Computed lattice parameter a, shear modulus and transverse speed of sound for a set of crystals of the Cu3Au type

The lattice parameter a, shear modulus and transverse speed of sound given here for 9 crystals of the Cu3Au type were obtained by calculation, with EAM as the method and LAMMPS 22 Jul 2025 as the code. Unlike the other columns, the mean atomic mass comes from the formula of each crystal rather than from the calculations.

| crystal | a (Å) | shear modulus (GPa) | transverse speed of sound (km/s) | mean atomic mass (u) |
|---|---|---|---|---|
| PdPt3 | 3.9069 | 64 | 1.82 | 172.91 |
| FeAu3 | 3.9584 | 47 | 1.64 | 161.69 |
| Fe3Pd | 3.7013 | 46 | 2.27 | 68.49 |
| NiCu3 | 3.5944 | 61 | 2.62 | 62.33 |
| FePd3 | 3.8288 | 59 | 2.30 | 93.78 |
| Au3Pb | 4.3136 | 18 | 1.04 | 199.53 |
| Al3Pb | 4.4164 | 7 | 1.15 | 72.04 |
| Cu3Pd | 3.7005 | 32 | 1.80 | 74.26 |
| AgPt3 | 3.9202 | 65 | 1.84 | 173.28 |

Of the crystals in the table, NiCu3 has the highest transverse speed of sound, at 2.62 km/s, and Au3Pb the lowest transverse speed of sound, at 1.04 km/s. In general, a larger lattice parameter a goes along with a lower transverse speed of sound in these crystals, with some exceptions. One exception is FePd3 compared with Cu3Pd. Although the lattice parameter a of FePd3 is larger, at 3.8288 Å against 3.7005 Å, its transverse speed of sound of 2.30 km/s is higher than the 1.80 km/s of Cu3Pd.